Calculated volume per atom and density of crystals of two elements

This table holds calculated volume per atom and density for 14 crystals of two elements. The calculations used PBE as implemented in the unnamed plane-wave code. Mean atomic mass is taken from the formula, not from the calculations.

```
crystal    structure  volume per atom (Å³)  density (g/cm³)  mean atomic mass (u)
Si3N4          I-43d                   9.8             3.41                 20.04
Be3Se     Cu3Au type                  12.0             3.67                 26.50
SiO      zinc blende                  14.4             2.54                 22.04
VSi2        I4_1/amd                  15.3             3.87                 35.70
Ti2P3           R-3m                  15.5             4.05                 37.73
Si2C           F-43m                  17.8             2.12                 22.73
Si2O            Imma                  18.9             2.12                 24.06
Ge4N          P6/mmm                  20.1             5.02                 60.91
WSe2           Fm-3m                  20.5             9.23                113.93
SnSe3       P6_3/mmc                  23.2             6.37                 88.91
Na3Al          Fm-3m                  28.2             1.42                 23.99
Sn2Se         P4/mmm                  32.3             5.43                105.46
Ge3Sn2        P6/mmm                  34.6             4.37                 91.06
Na2Sr         I4/mmm                  42.8             1.73                 44.53
```

Of all entries, Na2Sr shows the largest volume per atom (42.8 Å³) and Si3N4 the smallest volume per atom (9.8 Å³). In most cases, the mean atomic mass is higher where the volume per atom is larger. One case against the trend: for Na2Sr the volume per atom is 42.8 Å³ and the mean atomic mass is 44.53 u, for WSe2 the volume per atom is 20.5 Å³ and the mean atomic mass is 113.93 u. The larger volume per atom here comes with the lower mean atomic mass.